**Computed formation energy and volume per atom for crystals of space group P6/mmm**

Below are 17 crystals of space group P6/mmm with their formation energy and volume per atom. We computed them with PBEsol, using the unnamed code. The mean atomic mass is not a calculated result. It follows from the formula.

```
crystal	formation energy (eV/atom)	mean atomic mass (u)	volume per atom (Å³)
LaZn3C2	0.621	60	13.34
YZn3C2	0.595	52	12.57
Si2Sn	0.351	58	19.52
RhPb	-0.082	155	20.55
NbIr6Ge6	-0.135	129	15.43
Ru6MoSi6	-0.294	67	13.89
MgCo6Ge6	-0.309	63	12.67
NbCo6Ge6	-0.329	68	12.52
CaCd2	-0.342	88	24.86
CaTiGa4	-0.363	61	17.88
NbRh6Ge6	-0.423	88	14.97
CoSi	-0.530	44	12.19
MgCo6Si6	-0.560	42	11.57
Ni6MoSi6	-0.564	47	11.54
ZrNb3B8	-0.861	38	9.32
TiNbB4	-0.976	31	8.72
LaH2F	-1.647	40	17.15
```

A larger volume per atom tends to go with a higher mean atomic mass. LaH2F and NbCo6Ge6 break the trend. With 17.15 Å³, the volume per atom of LaH2F is larger than the 12.52 Å³ of NbCo6Ge6. The mean atomic mass of LaH2F is lower, though: 40 u against 68 u. Si2Sn and Ru6MoSi6 break the trend too. The volume per atom is 19.52 Å³ for Si2Sn and 13.89 Å³ for Ru6MoSi6, so it is larger for Si2Sn. The mean atomic mass is 58 u for Si2Sn and 67 u for Ru6MoSi6, so Si2Sn's mean atomic mass is lower.